This table covers 14 point defects in crystals that contain aluminium. It gives their maximum atomic spin moment and maximum gap near the Fermi level, calculated with r2SCAN. The program was the unnamed code. The geometries come from an earlier relaxation with PBEsol.

```
crystal      crystal structure                                                                       defect  max. spin moment of an atom (μB)  max. gap near the Fermi level (eV)
NbAlO4                    Pnc2                                                 Nb vacancy, cell of 47 atoms                             1.030                                 2.7
TaAlO4                    P2/c                                                 Ta vacancy, cell of 23 atoms                             0.767                                 2.7
TaVAl2O8                    Cm                                    O vacancy (site 5 of 8), cell of 35 atoms                             0.688                                 1.9
AlInO3                     R32                                                    N-doped, cell of 40 atoms                             0.596                                 1.4
Al2O3                     C2/m                                   Al vacancy (6-fold site), cell of 29 atoms                             0.523                                 5.2
AlGa3O6                     Cm                                                                      4.17% N                             0.518                                 2.1
AlPO4                      I-4  Al-on-P antisite, −1.5% biaxial strain in the (001) plane, cell of 48 atoms                             0.393                                 5.3
ScZnAlO4                   R3m                                                 Al vacancy, cell of 27 atoms                             0.338                                 3.7
AlGa2InO6                   Cm                                                   Zn-doped, cell of 40 atoms                             0.256                                 2.3
Al4As3P                   Amm2                                  Al vacancy (next to 4 As), cell of 63 atoms                             0.250                                 1.1
Al4Ga4As5P3                 Pm                                   Al vacancy (site 4 of 4), cell of 31 atoms                             0.238                                 1.2
ScAl2N3                 P6_3mc                                                   Hg-doped, cell of 36 atoms                             0.202                                 2.9
Al2GaInO6                   Cm                                                   Zn-doped, cell of 30 atoms                             0.178                                 3.2
AlInBAs3                  Imm2                                            Al interstitial, cell of 31 atoms                             0.053                                 0.3
```

The maximum atomic spin moment does not predict the maximum gap near the Fermi level here. No clear tendency is visible. Of all entries, the Nb vacancy in NbAlO4 has the largest maximum atomic spin moment: 1.030 μB. At the other end is the Al interstitial in AlInBAs3, with 0.053 μB. The maximum atomic spin moment is almost equal for the Al vacancy in Al2O3 (0.523 μB) and AlGa3O6 with 4.17% N (0.518 μB). The maximum gap near the Fermi level is not: 5.2 eV against 2.1 eV.